### Calculated change in volume per atom and substitution energy of hafnium-doped crystals

The table below lists the change in volume per atom and substitution energy of 18 hafnium-doped crystals, which we calculate with PET-OMAD-S in UPET.

```
crystal,crystal structure,defect,change in volume (%),substitution energy (eV)
Y2CoAgBi2,R3m,"Hf-doped, cell of 24 atoms",-1.000,1.44
V5SiB2,I4/mcm,"Hf-doped, cell of 32 atoms",2.297,0.88
ZnCu,CsCl type,"Hf-doped, cell of 32 atoms",2.577,0.64
TiSi2,Fddd,"Hf-doped, cell of 36 atoms",1.320,0.41
ZrNi2Si2,I4/mmm,"Hf-doped, cell of 25 atoms",-0.255,0.31
TiTaCo6,P4/mmm,"Hf-doped, cell of 32 atoms",0.700,0.25
Ti3Mn8Al,P3m1,"Hf-doped, cell of 36 atoms",1.018,0.22
Zr5Ge3,P6_3/mcm,"Hf-doped, cell of 32 atoms",-0.179,0.20
Ti4Mo4C5,Cm,"Hf-doped, cell of 26 atoms",1.199,0.18
Ti3WC4,R-3m,"Hf-doped, cell of 32 atoms",1.503,0.17
VCoSi,I-4m2,"Hf-doped, −1% biaxial strain in the (001) plane, cell of 24 atoms",1.589,0.15
Zr6In2Co,P-62m,"Hf-doped, cell of 27 atoms",-0.173,0.14
TiAlCu2,Heusler,"Hf-doped, cell of 32 atoms",1.232,-0.01
Ta2RuW,P4/mmm,"Hf-doped, cell of 32 atoms",0.418,-0.12
InSb,Cmcm,"Hf-doped, cell of 24 atoms",-1.596,-0.12
TiCo2,cubic Laves,"Hf-doped, cell of 24 atoms",1.334,-0.14
TiPd2,I4/mmm,"Hf-doped, cell of 27 atoms",1.276,-0.38
Nb2AsP,Cm,"Hf-doped, cell of 24 atoms",1.028,-0.45
```

In this table, substitution energy and change in volume per atom show no clear relation.

We treat the defects as neutral and compute their energies for atom exchange with the pure elements.